### Table of lattice parameter c and density for crystals with the rutile structure

Listed here are lattice parameter c and density for 10 crystals with the rutile structure. They were obtained from calculations with VASP at the PBE level.

```
crystal	c (Å)	density (g/cm³)
SrF2	3.89	3.46
SnF2	3.86	4.38
MgCl2	3.73	2.35
CdF2	3.57	5.16
FeF2	3.35	4.17
Zr2N	3.31	6.71
Hf2N	3.25	13.26
PdO2	3.19	6.91
Ti2N	3.04	4.89
TaO2	2.88	9.82
```

The lattice parameter c and the density broadly move in opposite directions: a larger lattice parameter c usually comes with a lower density. Zr2N and Ti2N do not follow this tendency. Zr2N has the larger lattice parameter c (3.31 Å against 3.04 Å), but its density (6.71 g/cm³) is higher than that of Ti2N (4.89 g/cm³).